The table below lists the surface energy and mean nearest-neighbour distance of 10 films that contain nitrogen, all calculated with MACE-MPA-0 in MACE 0.3.16.

```
crystal          crystal structure    film  surface energy (J/m²)  mean nearest-neighbour distance (Å)
TiN(110)                 rock salt   9.0 Å                   2.57                                 2.06
HfTi2N3(10-10)               P-3m1  10.6 Å                   2.53                                 2.07
Al2BN3(100)                 Cmc2_1   8.9 Å                   2.36                                 1.69
TiNbN2(11-20)                P-6m2   8.9 Å                   2.31                                 2.08
Lu2Si3N4O3(100)            P-42_1m   7.6 Å                   2.11                                 1.74
Si2N2O(110)                 Cmc2_1   9.4 Å                   1.80                                 1.66
TiMoN2(10-10)                P-3m1   9.8 Å                   1.45                                 2.07
CaLiN(010)                    Pnma   7.3 Å                   0.97                                 2.07
ScAlGaN3(010)                 Imm2   8.7 Å                   0.89                                 2.07
TaFeN2(11-20)                P-6m2   5.9 Å                   0.78                                 1.98
```

Among these crystals, TiNbN2(11-20) has the largest mean nearest-neighbour distance, at 2.08 Å, while Si2N2O(110) has the smallest, at 1.66 Å. Knowing the surface energy of a crystal in this set says little about its mean nearest-neighbour distance.